**Films that contain platinum: work function, surface energy and mean nearest-neighbour distance from calculations**

What you see in the table are the work function, surface energy and mean nearest-neighbour distance of 7 films that contain platinum, calculated with PBEsol using Quantum ESPRESSO.

\begin{tabular}{lrrrrr}
\hline
crystal & crystal structure & film & work function (eV) & surface energy (J/m²) & mean nearest-neighbour distance (Å) \\
\hline
FePt(110) & P4/mmm & 9.5 Å & 5.016 & 2.563 & 2.618 \\
CuAu2Pt3(100) & C2/m & 12.7 Å & 5.385 & 1.879 & 2.659 \\
Co5Pt(001) & P2/m & 12.2 Å & 5.202 & 2.703 & 2.443 \\
MnPtAs(110) & half-Heusler & 8.4 Å & 4.607 & 1.282 & 2.510 \\
Au3Pt(010) & C2/m & 5.7 Å & 5.242 & 1.513 & 2.723 \\
ScTaPt2(010) & Amm2 & 4.4 Å & 4.167 & 2.069 & 2.603 \\
PtO(101) & P4\_2/mmc & 10.7 Å & 5.714 & 1.007 & 2.002 \\
\hline
\end{tabular}

Sorting by surface energy tells you little about the mean nearest-neighbour distance. The two don't follow each other in any obvious way in this set. Of all the crystals here, Au3Pt(010) has the largest mean nearest-neighbour distance, at 2.723 Å, and PtO(101) has the smallest, at 2.002 Å.